## Table of maximum atomic spin moment, maximum gap near the Fermi level and substitution energy for point defects in crystals that contain oxygen

We use Quantum ESPRESSO to calculate, with PBE, the maximum atomic spin moment, maximum gap near the Fermi level and substitution energy of 8 point defects in crystals that contain oxygen. The table collects the results.

| crystal | crystal structure | defect | max. spin moment of an atom (μB) | max. gap near the Fermi level (eV) | substitution energy (eV) |
|---|---|---|---|---|---|
| SiO2 | P4_12_12 | Ga-doped, cell of 24 atoms | 0.1 | 5.117 | 5.65 |
| HfGeO4 | I4_1/a | In-doped, cell of 24 atoms | 0.1 | 3.776 | 2.68 |
| Zr2SiSnO8 | I-4m2 | Ga-doped, cell of 48 atoms | 0.1 | 3.294 | 5.29 |
| LaSc2AlO6 | R3 | Sn-doped, cell of 40 atoms | 0.2 | 2.226 | 4.30 |
| Si3GeO8 | Cmmm | Nb-doped, cell of 48 atoms | 0.5 | 2.187 | -1.17 |
| TiSnPb2O6 | P4mm | Bi-doped, cell of 40 atoms | 0.2 | 1.549 | 2.29 |
| BaTiO3 | R3m | Fe-doped, cell of 35 atoms | 2.9 | 0.838 | 6.46 |
| MgZn3O4 | Amm2 | Mn-doped, cell of 32 atoms | 3.8 | 0.573 | 0.21 |

Crystals with a larger maximum atomic spin moment mostly have a smaller maximum gap near the Fermi level. Compare Nb-doped Si3GeO8 and Bi-doped TiSnPb2O6. The maximum atomic spin moment of Nb-doped Si3GeO8 is larger, 0.5 μB against 0.2 μB, but its maximum gap near the Fermi level is larger: 2.187 eV against 1.549 eV. Of all entries, Ga-doped SiO2 shows the largest maximum gap near the Fermi level (5.117 eV), while Mn-doped MgZn3O4 shows the smallest maximum gap near the Fermi level (0.573 eV). Splitting the table, we find a mean maximum gap near the Fermi level of 3.533 eV among the 3 crystals that contain silicon and 1.792 eV among the remaining ones.

The defect energies assume neutral defects and atoms exchanged with the pure elements.